# Elastic constant C12, maximum zone-centre phonon frequency without LO shift and elastic constant C33 calculated for crystals of three elements

A table of 11 crystals of three elements is given below, with the elastic constant C12, maximum zone-centre phonon frequency without LO shift and elastic constant C33 of each. These quantities were computed with PET-OMat-S, and UPET was used for the calculations.

| crystal | C12 (GPa) | max. phonon at Γ, no LO shift (cm⁻¹) | C33 (GPa) |
|---|---|---|---|
| Pb5Se4S (R-3m) | 24 | 196.04 | 63 |
| MgCuTe2 (P3m1) | 34 | 249.02 | 64 |
| AuSn2Sb (P-3m1) | 35 | 106.75 | 74 |
| Lu3Sc5S (P-62m) | 37 | 231.05 | 83 |
| FeNi3S8 (R-3) | 69 | 408.88 | 202 |
| LiCdCu6 (P4/mmm) | 82 | 423.68 | 107 |
| Y3In2N5 (R-3m) | 90 | 558.07 | 292 |
| VSnN2 (R-3m) | 95 | 532.58 | 218 |
| LaPt2Si (R-3m) | 109 | 300.47 | 153 |
| Sc5RuN6 (P-3m1) | 145 | 621.11 | 335 |
| Ni7RuSi4 (P-3m1) | 216 | 393.01 | 314 |

For Ni7RuSi4, the elastic constant C12 is highest in the table, at 216 GPa. For Pb5Se4S, it is lowest, at 24 GPa. As a rule, crystals with a higher elastic constant C12 are seen to have a higher elastic constant C33 as well, although there are exceptions. Not all crystals follow the trend, as LaPt2Si and Y3In2N5 show. The elastic constant C12 is higher for LaPt2Si (109 GPa versus 90 GPa), but the elastic constant C33 of LaPt2Si, 153 GPa, is lower than that of Y3In2N5, 292 GPa. When the mean elastic constant C12 is taken separately, 43 GPa is obtained for the 3 crystals that contain sulfur and 101 GPa for the others.